All of the numbers in the following table come from calculations with PET-OMat-S+D3(BJ), run in UPET 0.3.1. They give the mean nearest-neighbour distance, Poisson's ratio and formation energy of 9 crystals of three elements.

```json
[
  {"crystal": "Ga3InS6", "structure": "P1", "mean nearest-neighbour distance (Å)": 2.284, "Poisson's ratio": 0.237, "formation energy (eV/atom)": -0.737},
  {"crystal": "Zn3HgS4", "structure": "P3m1", "mean nearest-neighbour distance (Å)": 2.352, "Poisson's ratio": 0.327, "formation energy (eV/atom)": -0.676},
  {"crystal": "Ga2TeSe", "structure": "Cm", "mean nearest-neighbour distance (Å)": 2.510, "Poisson's ratio": 0.241, "formation energy (eV/atom)": -0.419},
  {"crystal": "Ga2Te2Se", "structure": "Cc", "mean nearest-neighbour distance (Å)": 2.490, "Poisson's ratio": 0.229, "formation energy (eV/atom)": -0.374},
  {"crystal": "BiSb3Se6", "structure": "R3m", "mean nearest-neighbour distance (Å)": 2.849, "Poisson's ratio": 0.292, "formation energy (eV/atom)": -0.308},
  {"crystal": "Al3SbAs2", "structure": "C222", "mean nearest-neighbour distance (Å)": 2.499, "Poisson's ratio": 0.277, "formation energy (eV/atom)": -0.269},
  {"crystal": "In5AsP4", "structure": "I-4", "mean nearest-neighbour distance (Å)": 2.561, "Poisson's ratio": 0.293, "formation energy (eV/atom)": -0.180},
  {"crystal": "In2AsP", "structure": "Pmn2_1", "mean nearest-neighbour distance (Å)": 2.574, "Poisson's ratio": 0.292, "formation energy (eV/atom)": -0.173},
  {"crystal": "GaIn2Sb3", "structure": "P3m1", "mean nearest-neighbour distance (Å)": 2.745, "Poisson's ratio": 0.308, "formation energy (eV/atom)": -0.031}
]
```

The mean nearest-neighbour distance and the formation energy generally go up together here: where the mean nearest-neighbour distance is larger, the formation energy is usually higher too. Not every pair follows the trend, however. BiSb3Se6 has a larger mean nearest-neighbour distance than In5AsP4, with 2.849 Å compared with 2.561 Å, but its formation energy of −0.308 eV/atom is lower than the −0.180 eV/atom of In5AsP4. Of all the crystals listed, BiSb3Se6 has the largest mean nearest-neighbour distance (2.849 Å) and Ga3InS6 the smallest (2.284 Å).